For each of 6 crystals of space group P4/mmm, the table lists the formation energy, lattice parameter a and basal-plane product of resistivity and mean free path. These are computed values, obtained with optB86b-vdW as implemented in VASP 6.6.1.

<table>
<tr><th>crystal</th><th>formation energy (eV/atom)</th><th>a (Å)</th><th>basal-plane product of resistivity and mean free path (×10⁻¹⁶ Ω m²)</th></tr>
<tr><td>ZnNi</td><td>-0.26</td><td>2.69</td><td>13.1</td></tr>
<tr><td>NiCu</td><td>0.04</td><td>2.49</td><td>6.0</td></tr>
<tr><td>AlRu2Si</td><td>-0.67</td><td>2.95</td><td>8.9</td></tr>
<tr><td>CuIr</td><td>0.27</td><td>2.66</td><td>4.0</td></tr>
<tr><td>NiW</td><td>0.06</td><td>2.65</td><td>5.4</td></tr>
<tr><td>NbIr</td><td>-0.56</td><td>2.86</td><td>5.7</td></tr>
</table>

- Of the crystals in the table, ZnNi has the largest basal-plane product of resistivity and mean free path (13.1 ×10⁻¹⁶ Ω m²) and CuIr the smallest (4.0 ×10⁻¹⁶ Ω m²).
- There is a tendency for the basal-plane product of resistivity and mean free path to be smaller when the formation energy is higher.
- Compare ZnNi with AlRu2Si. The formation energy of ZnNi is higher (-0.26 eV/atom against -0.67 eV/atom), while its basal-plane product of resistivity and mean free path is larger (13.1 ×10⁻¹⁶ Ω m² against 8.9 ×10⁻¹⁶ Ω m²), contrary to the tendency.